This table covers 13 bismuth-doped crystals that contain silicon. For each, the maximum gap near the Fermi level and distance to the site's neighbours were computed with PBEsol. The unnamed code was used.

```
crystal    crystal structure                      defect  max. gap near the Fermi level (eV)  mean distance to neighbours (Å)
TiNi4SiO8              F-43m  Bi-doped, cell of 28 atoms                               0.641                             2.30
SiN2                    Pa-3  Bi-doped, cell of 48 atoms                               1.870                             2.19
SiO2                  P3_221  Bi-doped, cell of 27 atoms                               4.256                             2.10
Si3GeO8                 Immm  Bi-doped, cell of 48 atoms                               1.853                             2.10
Cu2SiS3                   Cc  Bi-doped, cell of 36 atoms                               1.128                             2.64
SnSiO4                C222_1  Bi-doped, cell of 24 atoms                               1.819                             2.11
Si                      Cmcm  Bi-doped, cell of 60 atoms                               0.203                             2.66
Si2GeO6                   C2  Bi-doped, cell of 36 atoms                               3.139                             2.09
SiGe                      Cm  Bi-doped, cell of 36 atoms                               0.321                             2.70
Si5Ge7                    C2  Bi-doped, cell of 36 atoms                               0.370                             2.70
CaSiO3      cubic perovskite  Bi-doped, cell of 40 atoms                               3.320                             2.04
MgSiO3                  Cmcm  Bi-doped, cell of 30 atoms                               2.609                             2.29
Y2Si2O7               P2_1/m  Bi-doped, cell of 44 atoms                               3.537                             2.10
```

A tendency is seen between maximum gap near the Fermi level and distance to the site's neighbours. Where the maximum gap near the Fermi level is larger, the distance to the site's neighbours is mostly smaller. One exception is Bi-doped SiO2 compared with Bi-doped Si2GeO6: Bi-doped SiO2 has the larger maximum gap near the Fermi level of the two (4.256 eV against 3.139 eV), yet its distance to the site's neighbours is larger (2.10 Å against 2.09 Å).

A further exception is given by Bi-doped MgSiO3 and Bi-doped Si3GeO8. The maximum gap near the Fermi level of Bi-doped MgSiO3 is larger, 2.609 eV compared with 1.853 eV. Its distance to the site's neighbours, however, is larger: 2.29 Å for Bi-doped MgSiO3, 2.10 Å for Bi-doped Si3GeO8. Of these crystals, 8 contain oxygen. Their mean maximum gap near the Fermi level is 2.647 eV. For the others, it is 0.778 eV. At the top of the range in maximum gap near the Fermi level stands Bi-doped SiO2, with 4.256 eV. At the bottom stands Bi-doped Si, with 0.203 eV.